Calculated values of net spin moment per atom and formation energy across crystals that contain cobalt

Below we give the net spin moment per atom and formation energy for 7 crystals that contain cobalt, as calculated with PBEsol in Quantum ESPRESSO. We obtain the mean atomic mass from the chemical formula, not from the calculations.

| crystal | mean atomic mass (u) | net moment per atom (μB) | formation energy (eV/atom) |
|---|---|---|---|
| Mn2ZnCoGe2 (P-6m2) | 63.2 | 0.9 | −0.007 |
| CoNiPt (P4/nmm) | 104.2 | 0.9 | −0.039 |
| Mn2CoNiSi2 (P-6m2) | 47.3 | 0.8 | −0.487 |
| TiCoNiRu (F-43m) | 66.6 | 0.7 | −0.156 |
| AlCo2W (Heusler) | 82.2 | 0.5 | −0.157 |
| CoSnBi2O6 (R3) | 69.2 | 0.3 | −1.201 |
| Hf2CoNi3Si4 (C222) | 70.4 | 0.1 | −0.811 |

A higher formation energy mostly goes with a larger net spin moment per atom in this set. TiCoNiRu and Mn2CoNiSi2 illustrate a departure: the formation energy is −0.156 eV/atom for TiCoNiRu and −0.487 eV/atom for Mn2CoNiSi2, but the net spin moment per atom of TiCoNiRu (0.7 μB) is smaller than that of Mn2CoNiSi2 (0.8 μB).